**Values of volume per atom, maximum zone-centre phonon frequency without LO shift and Young's modulus for crystals that contain tantalum**

The following 11 crystals that contain tantalum are shown with volume per atom, maximum zone-centre phonon frequency without LO shift and Young's modulus. The calculations used PET-OMat-S and were run in UPET 0.3.1.

| crystal | structure | volume per atom (Å³) | max. phonon at Γ, no LO shift (cm⁻¹) | Young's modulus (GPa) |
|---|---|---|---|---|
| TaNbRhRu5 | Pmm2 | 14.80 | 196.7 | 297 |
| Ta3NbPt2 | Pmc2_1 | 17.57 | 229.6 | 115 |
| TaCo3 | Cu3Au type | 12.01 | 244.6 | 305 |
| TiTaAl4 | Amm2 | 16.03 | 342.8 | 176 |
| TiTaSiGe | Pmmm | 16.10 | 354.1 | 144 |
| TiTaAlRu | Pmmm | 15.60 | 359.0 | 166 |
| TaNbP8 | P4/mmm | 17.01 | 414.9 | 153 |
| TaNiIr2Si4 | Pm | 14.23 | 430.4 | 73 |
| Ta2NbN3 | P-6m2 | 10.99 | 552.2 | 453 |
| Ta3Nb2VN6 | Pm | 10.66 | 646.6 | 533 |
| Ta5MoC6 | C2/m | 11.10 | 672.6 | 460 |

- The volume per atom and the Young's modulus tend to run opposite. A larger volume per atom usually comes with a lower Young's modulus.
- TiTaAl4 and TaNiIr2Si4 go against this. The volume per atom of TiTaAl4 is larger, 16.03 Å³ against 14.23 Å³. Yet its Young's modulus is higher, 176 GPa against 73 GPa.
- Crystals that contain titanium, 3 of them, have a mean Young's modulus of 162 GPa. The remaining ones have a mean of 299 GPa.